Density of states near the Fermi level, outward shift of the neighbours, maximum shift of a host atom and defect formation energy for a set of point defects in crystals that contain niobium

So far, 9 point defects in crystals that contain niobium have been calculated with r2SCAN in the unnamed code, and their density of states near the Fermi level, outward shift of the neighbours, maximum shift of a host atom and defect formation energy are listed in the table.

```
crystal    crystal structure                                                       defect  DOS within 0.4 eV of the Fermi level (states/eV per atom)  mean outward shift of neighbours (Å)  max. shift of a host atom (Å)  defect formation energy (eV)
Ta5NbC3                   Cm   Nb-on-C antisite (next to 1 Nb and 5 Ta), cell of 36 atoms                                                        0.4                                   0.3                          0.661                           9.5
NbAlCo2              Heusler                          Nb-on-Co antisite, cell of 32 atoms                                                        0.3                                   0.1                          0.077                           2.6
Nb2AsP                  Imm2   As-on-Nb antisite (next to 2 As and 4 P), cell of 36 atoms                                                        0.4                                   0.1                          0.110                           4.1
Ti3NbSi4                Pmmm  Nb-on-Ti antisite (next to 8 Si and 4 Ti), cell of 32 atoms                                                        0.6                                   0.0                          0.045                           0.3
Nb4C3                   R-3m                   Nb vacancy (3-fold site), cell of 27 atoms                                                        0.4                                   0.0                          0.138                           4.0
Ta5NbN6                   Pm            Nb-on-Ta antisite (site 4 of 5), cell of 24 atoms                                                        0.1                                   0.0                          0.018                           0.0
TaNb2N3                P-6m2                          Nb-on-Ta antisite, cell of 24 atoms                                                        0.1                                   0.0                          0.014                           0.0
Ta4Nb4CN3               P3m1                    N vacancy (site 1 of 3), cell of 47 atoms                                                        0.5                                   0.0                          0.028                           3.0
Nb2Al3Ni            P6_3/mmc                                 Al vacancy, cell of 35 atoms                                                        0.6                                   0.0                          0.138                           3.4
```

Crystals with a higher defect formation energy mostly have a larger maximum shift of a host atom as well, though not in every case. The trend does not hold for the As-on-Nb antisite in Nb2AsP and the Al vacancy in Nb2Al3Ni. Although the As-on-Nb antisite in Nb2AsP has the higher defect formation energy (4.1 eV against 3.4 eV), its maximum shift of a host atom is smaller: 0.110 Å against 0.138 Å. On average, the defect formation energy comes to 5.5 eV for the 3 crystals that contain carbon, against 1.7 eV for the rest. Here the defects carry no charge, and the energies assume exchange of atoms with the pure elements.